Calculations with PBEsol, carried out in the unnamed plane-wave code, provide the longitudinal speed of sound, lattice parameter a, shear modulus and Poisson's ratio of the 6 crystals of space group P312 that contain nitrogen listed below.

```
crystal    longitudinal speed of sound (km/s)  a (Å)  shear modulus (GPa)  Poisson's ratio
VMoN2                                    9.19   4.81                  231            0.239
TiMoN2                                   9.23   4.90                  224            0.227
ZrHfMo4N6                                7.94   5.02                  215            0.234
HfMoN2                                   6.96   5.07                  191            0.247
ZrMoN2                                   8.02   5.10                  168            0.268
Ta6C2N                                   5.66   5.33                  152            0.278
```

When the crystals are sorted by increasing shear modulus, their lattice parameters a appear in strictly decreasing order. The shear modulus ranges from 152 GPa for Ta6C2N to 231 GPa for VMoN2. No monotonic trend in shear modulus is seen down the group in the series TiMoN2 224 GPa, ZrMoN2 168 GPa, HfMoN2 191 GPa.